Table of change in volume per atom and distance to the site's neighbours for point defects in crystals that contain barium

Here we give the change in volume per atom and distance to the site's neighbours of 18 point defects in crystals that contain barium. The values come from PET-OMAD-S calculations in UPET 0.3.1.

| crystal | crystal structure | defect | change in volume (%) | mean distance to neighbours (Å) |
|---|---|---|---|---|
| BaFe2AsP | I4mm | Cs-doped, cell of 25 atoms | 2.3 | 3.651 |
| Ba5Ga5Sn | P-6m2 | Hf-doped, cell of 33 atoms | -3.9 | 3.320 |
| BaMg2P2 | P-3m1 | 25% Rb | 0.6 | 3.298 |
| BaB6 | Pm-3m | Ca-doped, cell of 56 atoms | -1.0 | 3.102 |
| BaMoO3 | cubic perovskite | La-doped, cell of 40 atoms | -0.4 | 2.811 |
| BaTiO3 | R3m | Sr-doped, cell of 35 atoms | -1.2 | 2.789 |
| BaNbS3 | P6_3/mmc | Bi-doped, cell of 30 atoms | 4.7 | 2.727 |
| BaMoO4 | I4_1/a | 12.5% Sr | -1.6 | 2.644 |
| BaIr2P2 | I4/mmm | Se-doped, cell of 25 atoms | 0.8 | 2.623 |
| BaTa2O6 | Pbam | 8.33% Cl | 9.2 | 2.568 |
| Ba2CuHgS4 | P4/mmm | Bi-doped, cell of 32 atoms | -2.1 | 2.558 |
| BaRh2As2 | I4/mmm | 10% Pt | 0.2 | 2.501 |
| Ba3Al3Ga2 | P6_3/mmc | Cu-doped, cell of 32 atoms | -0.4 | 2.485 |
| Ba3SrSi8 | R32 | Zn-doped, cell of 24 atoms | 0.2 | 2.435 |
| BaRu2As2 | I4/mmm | Si-doped, cell of 25 atoms | -0.7 | 2.330 |
| Ba2Nb5O9 | P4/mmm | Sb-doped, cell of 32 atoms | 3.5 | 2.253 |
| BaReO3 | cubic perovskite | 25% Nb | 1.3 | 2.006 |
| BaZrO3 | cubic perovskite | Ni-doped, cell of 35 atoms | -3.7 | 1.944 |

For these crystals, the distance to the site's neighbours and the change in volume per atom do not seem to be related. The change in volume per atom is largest for BaTa2O6 with 8.33% Cl (9.2 %) and smallest for Hf-doped Ba5Ga5Sn (-3.9 %).